## Crystals that contain tellurium and their volume per atom and density

Here are 14 crystals that contain tellurium. The columns show volume per atom and density. These are calculated values. The method is r2SCAN, and the program is VASP 6.6.1.

```
crystal	structure	volume per atom (Å³)	density (g/cm³)
Sn7Te3Se3S	Cm	29.77	5.907
Zn3Hg3Te5Se	P3m1	30.98	6.766
Mg6SiTe2C	Fm-3m	21.18	3.458
LaCrTeO6	P-31c	13.38	5.716
Sn6Te5Se	P2/m	31.45	6.288
Cd2HgTe3	Cmc2_1	35.39	6.320
Zn3Hg3Te5S	P3m1	30.41	6.680
Hg3Te2S	P3m1	32.35	7.606
Mg2Ge2Te3SeS2	Cm	27.22	4.391
PbTe	CsCl type	31.72	8.763
Mg2ZnCdTe2O2	Pm	19.95	5.344
Hg7Te5S2	Cm	32.59	7.665
Ge2TeSe	Cm	25.83	5.654
AlAgTe2O8	P2/c	11.62	6.169
```

- Cd2HgTe3 has the largest volume per atom in the table, at 35.39 Å³. AlAgTe2O8 has the smallest, at 11.62 Å³.
- Compare the volume per atom with the density. Crystals with a larger volume per atom mostly have a higher density too. This is a tendency, not a rule.
- An exception is Mg2Ge2Te3SeS2 compared with AlAgTe2O8. Its volume per atom is larger: 27.22 Å³ versus 11.62 Å³. Its density is lower: 4.391 g/cm³ versus 6.169 g/cm³.
- The density follows from two numbers. One is the mean atomic mass, in u. The other is the volume per atom, in Å³. Their ratio, times 1.6605, is the density in g/cm³.
- The volume per atom of Sn6Te5Se is 31.45 Å³. The volume per atom of PbTe is 31.72 Å³, nearly the same. The density is 6.288 g/cm³ for Sn6Te5Se and 8.763 g/cm³ for PbTe.